### Computed Fermi velocity and density of states near the Fermi level in a set of crystals that contain beryllium

This table holds calculated Fermi velocity and density of states near the Fermi level for 7 crystals that contain beryllium. The method was LDA, and the program GPAW. Before these calculations, the structures were relaxed with PBEsol, which is not the method used here. Mean atomic masses follow from the formulas alone and are not part of the computed results.

| crystal | mean atomic mass (u) | mean Fermi velocity (×10⁵ m/s) | DOS within 0.2 eV of the Fermi level (states/eV per atom) |
|---|---|---|---|
| BeFeNiSi (F-43m) | 37.9 | 3.0 | 0.492 |
| BeCo2Si (Heusler) | 38.7 | 3.3 | 0.391 |
| BeCuS2 (P-4m2) | 34.2 | 3.1 | 0.545 |
| Be3Al (P-6m2) | 13.5 | 9.0 | 0.279 |
| BeSnS2 (P-4m2) | 48.0 | 3.7 | 0.246 |
| MnBe3 (Cu3Au type) | 20.5 | 2.8 | 0.532 |
| Be3In (P-6m2) | 35.5 | 9.9 | 0.275 |

Of all entries, BeCuS2 has the highest density of states near the Fermi level (0.545 states/eV per atom) and BeSnS2 the lowest (0.246 states/eV per atom). In general, the density of states near the Fermi level is lower where the Fermi velocity is higher. Against the tendency, BeCuS2 shows a higher Fermi velocity than BeFeNiSi (3.1 ×10⁵ m/s against 3.0 ×10⁵ m/s) together with a higher density of states near the Fermi level (0.545 states/eV per atom against 0.492 states/eV per atom).